Table of electron affinity and ionisation energy for sheets that contain sulfur

This table holds 20 sheets that contain sulfur. Its columns give the electron affinity and ionisation energy. All values came from HSE06@PBE calculations in GPAW. A prior relaxation with PBE+D3(BJ) supplied the crystal structures.

| crystal | form | electron affinity (eV) | ionisation energy (eV) |
|---|---|---|---|
| GeSnSe2S2 | single layer | 5.37 | 6.35 |
| HfSn2SeS5 | 2 layers | 5.32 | 6.69 |
| SnSeS | 3 layers | 5.12 | 6.54 |
| SnS2 | 5 layers | 5.01 | 7.20 |
| ZrS2 | 4 layers | 4.96 | 6.83 |
| ZrHfS4 | single layer | 4.87 | 6.91 |
| Bi4Se5S | single layer | 4.82 | 6.23 |
| In2SeS | 4 layers | 4.49 | 5.97 |
| PtS2 | parallel, S over S | 4.47 | 6.60 |
| GaInSeS | 3 layers | 4.47 | 6.04 |
| InS | parallel, S over In | 4.46 | 6.54 |
| Sb4Te3S3 | 2 layers | 4.44 | 5.07 |
| In4Se3S | 2 layers | 4.40 | 6.20 |
| Bi2Te2S | 2 layers | 4.37 | 5.23 |
| Au2WS4 | 3 layers | 4.05 | 5.49 |
| MoS2 | 4 layers | 3.99 | 5.42 |
| WS2 | 2 layers | 3.59 | 5.48 |
| MoTeS | single layer | 3.56 | 5.21 |
| Ga2SeS | single layer | 3.50 | 6.55 |
| W2Se3S | single layer | 3.16 | 5.29 |

Of all the crystals, GeSnSe2S2 reached the largest electron affinity: 5.37 eV. W2Se3S had the smallest electron affinity: 3.16 eV. Ionisation energy and electron affinity tended to rise together. A higher ionisation energy usually came with a larger electron affinity. The tendency failed for Ga2SeS and In2SeS. Ga2SeS had a higher ionisation energy (6.55 eV against 5.97 eV). But its electron affinity of 3.50 eV was smaller than the 4.49 eV of In2SeS. The same happened with ZrHfS4 and GeSnSe2S2. ZrHfS4 had a higher ionisation energy (6.91 eV for ZrHfS4, 6.35 eV for GeSnSe2S2). But its electron affinity was smaller, at 4.87 eV compared with 5.37 eV. The mean electron affinity was 5.21 eV for the 4 crystals that contain tin. It was 4.22 eV for all other crystals. PtS2 and Ga2SeS had nearly the same ionisation energy, 6.60 eV and 6.55 eV. Their electron affinity differed clearly: 4.47 eV against 3.50 eV.